For 12 crystals that contain mercury I calculated the band gap, density and volume per atom with PBE+D3(BJ), using SIESTA. The results are in the table. I did not calculate the mean atomic mass. It is fixed by the formula of each crystal.

```
crystal            band gap (eV)  mean atomic mass (u)  density (g/cm³)  volume per atom (Å³)
CdHg5S6 (Pm)                0.00                 109.0              7.0                26.025
HgCdTe2 (P-4m2)             0.20                 142.1              6.9                34.174
Cd2HgSeS2 (P3m1)            0.17                  94.8              5.9                26.740
Zn3HgS4 (P-4m2)             1.34                  65.6              5.1                21.338
ZnHg5S6 (Pm)                0.00                 105.1              7.0                24.860
HgSe (wurtzite)             0.00                 139.8              7.8                29.899
SrLa4HgSe8 (I-4)            0.69                 105.4              6.6                26.596
ZnHgS2 (P3m1)               0.59                  82.5              6.0                22.801
CdHgTeSe (P3m1)             0.00                 129.9              6.7                32.211
MgZnCdHgTe4 (I-4)           0.90                 114.1              5.7                33.021
In2HgS4 (spinel)            0.64                  79.8              5.6                23.469
Hg7Se6S (Imm2)              0.00                 136.4              7.8                29.203
```

- The density is almost equal for SrLa4HgSe8 and CdHgTeSe, 6.6 g/cm³ against 6.7 g/cm³, yet the band gap differs clearly, 0.69 eV against 0.00 eV.
- As a rule in this table, a higher density goes together with a smaller band gap.
- One pair that does not fit is SrLa4HgSe8 (density 6.6 g/cm³, band gap 0.69 eV) and Cd2HgSeS2 (density 5.9 g/cm³, band gap 0.17 eV). The density of SrLa4HgSe8 is higher, and still its band gap is larger.
- Mean density: 6.0 g/cm³ for the 4 crystals that contain zinc, 6.8 g/cm³ for the others.